I calculated the Poisson's ratio, Debye temperature, longitudinal speed of sound and elastic constant C12 of 9 crystals of three elements with MACE-MPA-0, using MACE, and collect the results in the table below.

| crystal | structure | Poisson's ratio | elastic Debye temperature (K) | longitudinal speed of sound (km/s) | C12 (GPa) |
|---|---|---|---|---|---|
| Zr2CO | R-3m | 0.3034 | 547.3 | 7.2 | 163.42 |
| Hf3TiN4 | Pm-3m | 0.2901 | 504.6 | 6.3 | 164.10 |
| NbMoN | P3m1 | 0.4404 | 275.5 | 5.8 | 158.77 |
| MnRu2Sn | Heusler | 0.2986 | 410.1 | 5.7 | 156.06 |
| Hf2Al3Pd | R-3m | 0.2517 | 388.7 | 5.3 | 80.08 |
| Ca2LiIn | Heusler | 0.2113 | 267.7 | 4.1 | 17.85 |
| Hg3Sb2P4 | P-43m | 0.4077 | 131.8 | 3.0 | 39.08 |
| LiInSn | half-Heusler | 0.3647 | 150.8 | 2.9 | 26.29 |
| LaTlTe2 | R-3m | 0.2763 | 151.9 | 2.8 | 17.24 |

In this set, the elastic constant C12 is highest for Hf3TiN4 and lowest for LaTlTe2, at 164.10 GPa and 17.24 GPa respectively. I observe a general tendency for the longitudinal speed of sound to be higher in crystals whose elastic constant C12 is higher, with some exceptions. The trend breaks down for Hf3TiN4 relative to Zr2CO. Its elastic constant C12 is higher, at 164.10 GPa against 163.42 GPa, but its longitudinal speed of sound is lower, at 6.3 km/s against 7.2 km/s.